**Films with (0001) faces: mean nearest-neighbour distance and surface energy**

The table below lists mean nearest-neighbour distance and surface energy for 7 films with (0001) faces. All values were calculated with SevenNet-0 in SevenNet 0.13.0.

```
crystal       crystal structure    film  mean nearest-neighbour distance (Å)  surface energy (J/m²)
Au(0001)                    hcp  12.2 Å                               2.9386                    0.7
Ag(0001)               P6_3/mmc  16.7 Å                               2.9372                    0.7
HfNi3(0001)                R-3m   6.3 Å                               2.5501                    1.9
Ni(0001)                    hcp   6.1 Å                               2.4755                    1.7
Co(0001)                    hcp  13.9 Å                               2.4734                    1.8
MgSiO3(0001)                R-3   4.6 Å                               1.8240                    1.0
SiO2(0001)               P3_121   9.2 Å                               1.5990                    2.2
```

Surface energy and mean nearest-neighbour distance mostly move in opposite directions. Where the surface energy is higher, the mean nearest-neighbour distance is usually smaller. Against this, HfNi3(0001) has a higher surface energy than MgSiO3(0001) (1.9 J/m² against 1.0 J/m²). Its mean nearest-neighbour distance, 2.5501 Å, is larger than that of MgSiO3(0001), 1.8240 Å.